For 11 crystals that contain tellurium, the minimum direct gaps were calculated with PBEsol+D3(BJ), using GPAW, and the results are collected in the following table. The crystal structures had been relaxed beforehand with PBEsol. Unlike the other quantities, the mean atomic mass is not calculated but derived from the chemical formula.

| crystal | mean atomic mass (u) | minimum direct gap (eV) |
|---|---|---|
| Mg2CdHgTe4 (Cm) | 109.00 | 1.0 |
| Mg4Te3Se (P-4m2) | 69.87 | 2.1 |
| HgPbTeSe (R3m) | 153.59 | 0.4 |
| Zn5TeSe4 (Imm2) | 77.04 | 0.9 |
| ZnTe (zinc blende) | 96.49 | 1.3 |
| Cd4Te3Se (P-4m2) | 113.93 | 0.5 |
| MgZnTe2 (P3m1) | 86.22 | 1.3 |
| GeTe2O6 (P2_1/c) | 47.09 | 3.6 |
| MgZn2CdTe4 (Cm) | 97.23 | 1.2 |
| CaTeO4 (I4_1/a) | 38.61 | 2.1 |
| Zn3HgTe2Se2 (Pmm2) | 101.23 | 0.3 |

Of the crystals listed, GeTe2O6 has the largest minimum direct gap, at 3.6 eV, and Zn3HgTe2Se2 the smallest minimum direct gap, at 0.3 eV. Crystals with a larger minimum direct gap tend, on the whole, to have a lower mean atomic mass. ZnTe departs from this trend. Its minimum direct gap is larger than that of Zn5TeSe4 (1.3 eV against 0.9 eV), yet its mean atomic mass is higher (96.49 u against 77.04 u).